### Results for crystals with the Heusler structure: density of states near the Fermi level and Fermi velocity

Here the calculated density of states near the Fermi level and Fermi velocity are shown for 7 crystals with the Heusler structure. The values come from LDA (VWN)+SOC calculations carried out in FLEUR MaX-R8.1. The crystal structures used here were relaxed beforehand with PBEsol. The mean atomic mass is taken from the formula of each crystal and does not come from the calculations.

```
crystal  mean atomic mass (u)  DOS within 0.2 eV of the Fermi level (states/eV per atom)  mean Fermi velocity (×10⁵ m/s)
ZrInNi2                  80.9                                                      0.801                            3.38
MgScAg2                  71.3                                                      0.685                            4.94
TiNi2Sn                  71.0                                                      0.653                            3.11
ScAlAg2                  71.9                                                      0.407                            5.97
ScInAg2                  93.9                                                      0.394                            6.13
ScGaAg2                  82.6                                                      0.369                            6.38
ZrInCu2                  83.3                                                      0.334                            6.83
```

Of the crystals in the table, ZrInNi2 has the highest density of states near the Fermi level, at 0.801 states/eV per atom, and ZrInCu2 has the lowest, at 0.334 states/eV per atom. As a general tendency, the density of states near the Fermi level and the Fermi velocity move in opposite directions: crystals whose density of states near the Fermi level is higher usually have a lower Fermi velocity. TiNi2Sn and ZrInNi2 are one counterexample. The density of states near the Fermi level of ZrInNi2 (0.801 states/eV per atom) is higher than that of TiNi2Sn (0.653 states/eV per atom), but the Fermi velocity of ZrInNi2 (3.38 ×10⁵ m/s) is higher than that of TiNi2Sn (3.11 ×10⁵ m/s). No steady trend in the density of states near the Fermi level is seen in the series ScAlAg2 0.407 states/eV per atom, ScGaAg2 0.369 states/eV per atom, ScInAg2 0.394 states/eV per atom, even though only one element is replaced by the next one down its group.